Calculations with PET-OMAD-S in UPET 0.3.1 give the lattice parameter a, Grüneisen parameter and elastic constant C13 shown here. The set holds 9 crystals of space group P-4m2 that contain sulfur.

```
crystal    a (Å)  Grüneisen parameter at 300 K  C13 (GPa)
ZnBeS2      3.59                          0.76       64.7
ZnCd3S4     4.02                          0.58       56.5
Zn2SeS      3.89                          0.79       56.4
ZnCd2HgS4   4.02                          0.52       56.0
Cd3HgS4     4.13                          0.39       53.9
Zn4Se3S     3.94                          0.79       53.0
MgHgS2      4.11                          0.31       50.9
Cd2SeS      4.21                          0.48       49.1
Cd4Se3S     4.26                          0.39       47.6
```

A mean Grüneisen parameter of 0.69 holds for the 5 crystals that contain zinc. The remaining crystals average 0.39. Grüneisen parameter and lattice parameter a tend to move in opposite directions. Where the Grüneisen parameter is larger, the lattice parameter a is mostly smaller. One exception is Cd2SeS compared with MgHgS2. The Grüneisen parameter of Cd2SeS is larger (0.48 against 0.31). Its lattice parameter a, 4.21 Å, is still larger than the 4.11 Å of MgHgS2.